For 6 point defects in crystals that contain oxygen we compute the maximum gap near the Fermi level, distance to the site's neighbours and maximum atomic spin moment with PBEsol in VASP. The table gives the values.

| crystal | crystal structure | defect | max. gap near the Fermi level (eV) | mean distance to neighbours (Å) | max. spin moment of an atom (μB) |
|---|---|---|---|---|---|
| KLaO2 | R-3m | Cr-doped, cell of 28 atoms | 1.83 | 2.12 | 2.8 |
| SnSiO4 | P2_1 | Ta-doped, cell of 24 atoms | 1.93 | 1.96 | 0.3 |
| NaFeO2 | P4_12_12 | Mn-doped, cell of 32 atoms | 0.47 | 1.81 | 3.5 |
| LiMgVO4 | Cmcm | Pt-doped, cell of 28 atoms | 1.50 | 2.07 | 0.3 |
| SbAsO4 | – | N-doped, sheet, cell of 24 atoms | 2.53 | 1.81 | 0.5 |
| La3ScO6 | R3 | Hf-doped, cell of 30 atoms | 2.83 | 2.12 | 0.1 |

The maximum gap near the Fermi level is largest for Hf-doped La3ScO6, at 2.83 eV, and smallest for Mn-doped NaFeO2, at 0.47 eV. In most cases a larger maximum gap near the Fermi level comes with a smaller maximum atomic spin moment. A case that does not fit is the comparison of N-doped SbAsO4 (maximum gap near the Fermi level 2.53 eV, maximum atomic spin moment 0.5 μB) with Pt-doped LiMgVO4 (maximum gap near the Fermi level 1.50 eV, maximum atomic spin moment 0.3 μB), where the larger maximum gap near the Fermi level is accompanied by a larger maximum atomic spin moment.